**Data set on crystals of three elements, with density and volume per atom**

Listed are 10 crystals of three elements with their density and volume per atom, as calculated in tblite with GFN1-xTB. The mean atomic mass came from the formula, not from the calculations.

```
crystal,density (g/cm³),volume per atom (Å³),mean atomic mass (u)
Ti7SiC8 (P3m1),4.22,11.31,29
MgGa2O4 (R3m),4.99,10.82,33
Si5Ge2Sn (Cm),3.56,23.61,51
Al7GaAs8 (Pm),4.05,21.97,54
Si2GeSn (Cm),4.16,24.71,62
Ga5As3P2 (R3m),4.52,23.34,64
AlGa5As6 (Cm),4.83,23.66,69
Ag2BrCl (Imma),5.86,23.46,83
In3As2P (Cmc2_1),5.28,27.52,88
Ag2HgI4 (I-4),5.89,37.20,132
```

Where the volume per atom was larger, the mean atomic mass was mostly higher too. Si2GeSn and Ag2BrCl did not fit the tendency. Si2GeSn had the larger volume per atom, 24.71 Å³ against 23.46 Å³, and still the lower mean atomic mass, 62 u against 83 u. In volume per atom, the table spanned 10.82 Å³ (MgGa2O4) to 37.20 Å³ (Ag2HgI4).